# The layer spacing and interlayer binding energy of sheets that contain gallium, as calculated

The table lists layer spacing and interlayer binding energy for 9 sheets that contain gallium. I calculated every value with PBE+D3(BJ), running VASP 6.6.1.

```json
[
  {"crystal": "GaInTe2", "form": "parallel, Te over Te", "layer spacing (Å)": 9.39, "binding energy of the two layers (J/m²)": 0.18},
  {"crystal": "GaInTeSe", "form": "turned 180°, Te over Se", "layer spacing (Å)": 9.09, "binding energy of the two layers (J/m²)": 0.19},
  {"crystal": "GaInS2", "form": "turned 180°, S over S", "layer spacing (Å)": 8.58, "binding energy of the two layers (J/m²)": 0.19},
  {"crystal": "GaInSeS", "form": "turned 180°, Se over Ga", "layer spacing (Å)": 8.11, "binding energy of the two layers (J/m²)": 0.29},
  {"crystal": "GaCBr", "form": "parallel, Br over C", "layer spacing (Å)": 10.19, "binding energy of the two layers (J/m²)": 0.29},
  {"crystal": "GaInSe2", "form": "parallel, Se over In", "layer spacing (Å)": 8.15, "binding energy of the two layers (J/m²)": 0.30},
  {"crystal": "GaTe", "form": "parallel, Te over Ga", "layer spacing (Å)": 8.29, "binding energy of the two layers (J/m²)": 0.31},
  {"crystal": "GaInO2", "form": "turned 180°, O over a hollow", "layer spacing (Å)": 6.83, "binding energy of the two layers (J/m²)": 0.31},
  {"crystal": "GaSbTeSe2", "form": "turned 180°, Se over Se", "layer spacing (Å)": 9.53, "binding energy of the two layers (J/m²)": 0.44}
]
```

The interlayer binding energy and the layer spacing don't seem to be related in any clear way here.